### Table of distance to the site's neighbours and density of states near the Fermi level for point defects in crystals that contain antimony

The table below lists the distance to the site's neighbours and density of states near the Fermi level of 14 point defects in crystals that contain antimony. All values were calculated with rev-vdW-DF2 in VASP.

| crystal | crystal structure | defect | mean distance to neighbours (Å) | DOS within 0.4 eV of the Fermi level (states/eV per atom) |
|---|---|---|---|---|
| GaIn3Bi3Sb | Pmm2 | 8.33% Sn | 3.517 | 0.37 |
| AuGe2SbTe5 | P3m1 | Pb-doped, cell of 36 atoms | 3.188 | 0.51 |
| PtGeSb2Te5 | P3m1 | In-doped, cell of 36 atoms | 3.088 | 0.51 |
| AlAgSb2Te5 | P3m1 | Ge-doped, cell of 36 atoms | 2.972 | 0.28 |
| Ca3Au3Sb2P | P-6 | 25% S | 2.954 | 0.19 |
| InGe2SbTe5 | P3m1 | 5% Bi | 2.883 | 0.36 |
| BSbN2 | P3m1 | 25% Se | 2.817 | 0.17 |
| GaGe2SbTe5 | P3m1 | 20% P | 2.766 | 0.40 |
| NbSbI | P-6m2 | 25% Te | 2.762 | 0.66 |
| Ni2SbTe2 | P6_3/mmc | 25% Mn | 2.700 | 0.61 |
| ScGeSbTe4 | R3m | As-doped, cell of 28 atoms | 2.673 | 0.13 |
| ZrWSb2Cl2 | P-6m2 | 25% Se | 2.616 | 0.61 |
| VSbSe4 | P-6m2 | Ti-doped, +2% biaxial strain in the (0001) plane, cell of 24 atoms | 2.598 | 0.56 |
| GaBSbN | R3m | Zn-doped, cell of 28 atoms | 1.938 | 0.18 |

Among these crystals the density of states near the Fermi level is highest for NbSbI with 25% Te and lowest for As-doped ScGeSbTe4, with values of 0.66 states/eV per atom and 0.13 states/eV per atom. In this table the density of states near the Fermi level and the distance to the site's neighbours show no clear relation to each other.